For 6 crystals with the zinc-blende structure I computed the shear modulus and elastic constant C44 with PBE+D4. The calculations were carried out in VASP, and the table summarizes the results.

```
crystal  shear modulus (GPa)  C44 (GPa)
GaP                     53.6      68.65
AlP                     47.4      62.38
GaAs                    42.9      55.39
InP                     31.3      42.53
AlSb                    29.3      37.82
GaSb                    28.3      36.06
```

Sorted by elastic constant C44, the crystals appear in exactly the same order as when sorted by shear modulus, with no exception.